Iron-doped crystals: gap between filled and empty levels, distance to the site's neighbours and change in volume per atom

Logged here are 6 iron-doped crystals with their gap between filled and empty levels, distance to the site's neighbours and change in volume per atom, computed at the r2SCAN+rVV10 level using the unnamed plane-wave code.

| crystal | crystal structure | defect | gap between filled and empty levels (eV) | mean distance to neighbours (Å) | change in volume (%) |
|---|---|---|---|---|---|
| Co3IrSi4 | R3 | Fe-doped, cell of 32 atoms | 0.00 | 2.5217 | −1.6 |
| Zr2AuIrSn2 | R3m | Fe-doped, cell of 24 atoms | 0.00 | 2.6777 | −0.8 |
| Ge | P6_3/mmc | Fe-doped, cell of 48 atoms | 0.50 | 2.2919 | −0.7 |
| CuSiO3 | Pmma | Fe-doped, cell of 30 atoms | 0.00 | 1.8632 | −0.4 |
| BaSi2 | Pnma | Fe-doped, cell of 48 atoms | 0.45 | 2.4344 | −0.1 |
| AlIn3N4 | P-43m | Fe-doped, cell of 32 atoms | 0.35 | 1.9794 | 0.7 |

Change in volume per atom and distance to the site's neighbours broadly run against each other here: a larger change in volume per atom usually comes with a smaller distance to the site's neighbours. Compare Fe-doped Zr2AuIrSn2 and Fe-doped Co3IrSi4. Although Fe-doped Zr2AuIrSn2 has the larger change in volume per atom (−0.8 %, with −1.6 % for Fe-doped Co3IrSi4), its distance to the site's neighbours is larger, at 2.6777 Å against 2.5217 Å. For change in volume per atom, the extremes are Fe-doped AlIn3N4 at 0.7 % and Fe-doped Co3IrSi4 at −1.6 %, the former being the largest and the latter the smallest in the set.